For this table we took 8 crystals of two elements and ran PBE+D3(BJ) calculations in CP2K to get their density, formation energy and volume per atom.

```
crystal    structure  density (g/cm³)  formation energy (eV/atom)  volume per atom (Å³)
RbBr       rock salt            3.325                      -2.011                41.297
Ag2Sn3         P-3m1            7.716                       0.099                24.613
CaSi       NiAs type            2.353                      -0.073                24.048
P5I2            R-3m            4.507                       0.161                21.508
LiMg         WC type            1.280                      -0.054                20.270
TlAg3          Fm-3m           11.585                       0.116                18.919
Ag2P          P6/mmm            7.960                       0.408                17.155
SnC      zinc blende            6.637                       0.814                16.352
```

- There was a rough trend the other way round: a larger volume per atom tended to come with a lower formation energy.
- One exception was Ag2Sn3 against CaSi. Ag2Sn3 had the larger volume per atom (24.613 Å³ against 24.048 Å³), yet its formation energy was higher, 0.099 eV/atom against -0.073 eV/atom.
- RbBr stood out with the largest volume per atom of the set, 41.297 Å³, and SnC with the smallest volume per atom, 16.352 Å³.